## Computed band gaps of crystals that contain zirconium

For 10 crystals that contain zirconium, band gaps were calculated with PBE in Quantum ESPRESSO and are given in the table. The mean atomic mass came from the formula, not from the calculations.

| crystal | band gap (eV) | mean atomic mass (u) |
|---|---|---|
| Zr2SiPb (Pmn2_1) | 0.000 | 104.43 |
| Zr4WC5 (R-3m) | 0.000 | 60.88 |
| ZrHf2TiO8 (C2/m) | 2.490 | 52.01 |
| Zr5AlSb3 (P6_3/mcm) | 0.000 | 94.26 |
| ZrTiSi2O8 (P1) | 4.111 | 26.94 |
| Sr2ZrTiO6 (I4/m) | 2.638 | 41.03 |
| ZrTaAlC (P6_3mc) | 0.000 | 77.79 |
| ZrHfTiN3 (P3m1) | 0.000 | 59.93 |
| Zr2HfTiO8 (P-4m2) | 2.305 | 44.73 |
| Zr3HfSe8 (P-42m) | 0.492 | 90.33 |

Where the mean atomic mass was higher, the band gap was mostly smaller. Zr3HfSe8 and ZrHfTiN3 did not fit the tendency. Zr3HfSe8 had the higher mean atomic mass, 90.33 u against 59.93 u, and still the larger band gap, 0.492 eV against 0.000 eV. A mean band gap of 2.886 eV was found for the 4 crystals that contain oxygen, and of 0.082 eV for the others.